**Shear modulus and density for crystals of space group P2/m that contain tellurium**

UPET calculations with PET-OMat-S gave the shear modulus and density of the 8 crystals of space group P2/m that contain tellurium tabulated below.

```
crystal,shear modulus (GPa),density (g/cm³)
CaScBiTe2Se2,22.17,5.46
Ge4Te2SeS,30.62,5.62
Sn4Te2SeS,22.10,5.92
GeBiSbTe4,12.53,6.97
NiSbTe4,13.95,6.98
Pb6TeSe2S3,23.38,7.61
Pb6Te2SeS3,23.23,7.63
Pb4Te2SeS,21.60,7.78
```

The density shows no clear dependence on the shear modulus in these data. Averaged over the 3 crystals that contain lead, the density is 7.67 g/cm³. Over the others it is 6.19 g/cm³. The density ranges from 5.46 g/cm³ for CaScBiTe2Se2 to 7.78 g/cm³ for Pb4Te2SeS. The density grows steadily as one element is replaced by the next heavier member of its group (Ge4Te2SeS 5.62 g/cm³, Sn4Te2SeS 5.92 g/cm³, Pb4Te2SeS 7.78 g/cm³).